Computed Fermi velocity and density of states near the Fermi level across crystals of two elements

The table lists Fermi velocity and density of states near the Fermi level for 10 crystals of two elements, calculated with revTPSS in VASP. The geometries are those relaxed beforehand with r2SCAN. The formula alone fixes the mean atomic mass, so no calculation enters that column.

```
crystal     structure  mean atomic mass (u)  mean Fermi velocity (×10⁵ m/s)  DOS within 0.2 eV of the Fermi level (states/eV per atom)
CoRu        CsCl type                  80.0                            3.35                                                       1.77
W3Mo       Cu3Au type                 161.9                            4.25                                                       1.27
LaAu             Cmcm                 167.9                            4.18                                                       0.76
TiCu           P4/nmm                  55.7                            3.82                                                       0.62
WMo            P4/nmm                 139.9                            5.10                                                       0.53
GaAs        NiAs type                  72.3                            8.12                                                       0.42
GeC         rock salt                  42.3                            7.01                                                       0.42
Mg2Ni    antifluorite                  35.8                            7.62                                                       0.39
AlCu        CsCl type                  45.3                            8.84                                                       0.32
AlCu             R-3m                  45.3                            9.53                                                       0.30
```

The Fermi velocity ranges from 3.35 ×10⁵ m/s for CoRu to 9.53 ×10⁵ m/s for AlCu (R-3m). Across the table, densities of states near the Fermi level and Fermi velocities mostly move in opposite directions. Not every pair follows the rule. The density of states near the Fermi level of W3Mo is higher than that of TiCu, 1.27 states/eV per atom against 0.62 states/eV per atom, yet its Fermi velocity, 4.25 ×10⁵ m/s, is higher than that of TiCu, 3.82 ×10⁵ m/s.